## Crystals that contain tellurium and their degree of spin polarisation near the Fermi level, density of states near the Fermi level and maximum atomic spin moment

We look at the degree of spin polarisation near the Fermi level, density of states near the Fermi level and maximum atomic spin moment of 8 crystals that contain tellurium. The numbers are calculated, not measured. The method is r2SCAN, and the program is GPAW 26.7.0. Note the difference in origin: the mean atomic mass is set by the formula, while the other values are calculated.

```
crystal      structure  degree of spin polarisation (%)  DOS within 0.2 eV of the Fermi level (states/eV per atom)  max. spin moment of an atom (μB)  mean atomic mass (u)
CrTe         NiAs type                              100                                                      0.382                               3.6                 89.80
Cr2SbTe          P-6m2                               93                                                      0.285                               3.4                 88.34
Mn2Cd2Te3Se       P3m1                               92                                                      0.056                               4.3                 99.56
MnCdTe2          P-3m1                               90                                                      0.075                               4.3                105.64
FeTe         rock salt                               80                                                      2.254                               3.2                 91.72
FePdTe2          P-3m1                               23                                                      0.615                               3.0                104.37
CoCu2GeTe4       I-42m                               15                                                      0.195                               2.2                 96.13
MnCu2SnTe4       I-42m                                1                                                      0.091                               4.2                101.39
```

A larger maximum atomic spin moment usually means a lower density of states near the Fermi level in this table. The link is a tendency, not an exact one. CrTe and CoCu2GeTe4 do not fit the tendency. CrTe has a larger maximum atomic spin moment (3.6 μB, against 2.2 μB for CoCu2GeTe4). Its density of states near the Fermi level is higher all the same (0.382 states/eV per atom, against 0.195 states/eV per atom). The mean maximum atomic spin moment is 4.3 μB for the 3 crystals that contain manganese. It is 3.1 μB for the others. Keep one limit in mind. Such calculations cannot show that every crystal here can be made. Some have only been described on paper.